Calculations with PW91 in SIESTA give the band gaps of the 10 crystals that contain indium shown in the table. All structures had been relaxed with r2SCAN before these calculations were made. The mean atomic mass is not a result of the calculations. It follows directly from the chemical formula.

| crystal | structure | mean atomic mass (u) | band gap (eV) |
|---|---|---|---|
| MgIn2N2F2 | F-43m | 46 | 0.000 |
| Al2InN3 | Cmc2_1 | 35 | 2.405 |
| ScGaInN3 | I4mm | 45 | 0.857 |
| InAlN2 | Pna2_1 | 42 | 1.746 |
| In4Au | Ccce | 131 | 0.000 |
| In6WO12 | R-3 | 56 | 1.943 |
| InAlN2 | I-42d | 42 | 1.577 |
| ScInBiN3 | I4mm | 68 | 0.000 |
| InAlN2 | P-6m2 | 42 | 0.881 |
| In7Pt3 | Im-3m | 139 | 0.000 |

As a rule, though not without exception, a crystal with a higher mean atomic mass has a smaller band gap. The trend does not hold for every pair. In6WO12 has the higher mean atomic mass (56 u against 42 u), yet its band gap is larger than that of InAlN2 (P-6m2) (1.943 eV against 0.881 eV). Split the table into the 4 crystals that contain aluminium and the rest. The mean band gap is 1.652 eV for the first group and 0.467 eV for the second.